Bulk modulus and refractive index of crystals that contain oxygen

The table below lists the bulk modulus and refractive index of 15 crystals that contain oxygen. All values were calculated with PBE using VASP.

```
crystal    structure  bulk modulus (GPa)  long-wavelength refractive index
WSO6             R-3               124.7                               2.6
GaAgO2      P6_3/mmc               135.5                               2.5
ZrHfPb2O6         Cm               123.8                               2.4
Sr2ZrTiO6      Fm-3m               161.2                               2.3
K2NbSbO6       Fm-3m               162.8                               2.2
HfSiGe2O8         P2               217.8                               2.1
ZrGeO4         I-4m2               165.8                               2.1
LuTaO4         I-4m2               167.9                               2.1
MgSc2SiO6      P-6m2               157.4                               2.1
Cs2Al2S3O       R-3m                44.2                               1.9
MgZnSiO4        Imma               178.6                               1.9
ZnAl2O4       spinel               188.6                               1.9
Li8SiGeO8       Amm2                87.2                               1.7
HfSi2O6           C2                27.0                               1.6
SiO2          P3_221                31.4                               1.6
```

The mean refractive index is 1.8 for the 6 crystals that contain silicon, and 2.2 for those that do not. The refractive index and the bulk modulus seem to vary independently of each other in this table.

These results do not establish that each crystal can be made. A few of them exist only as entries on paper.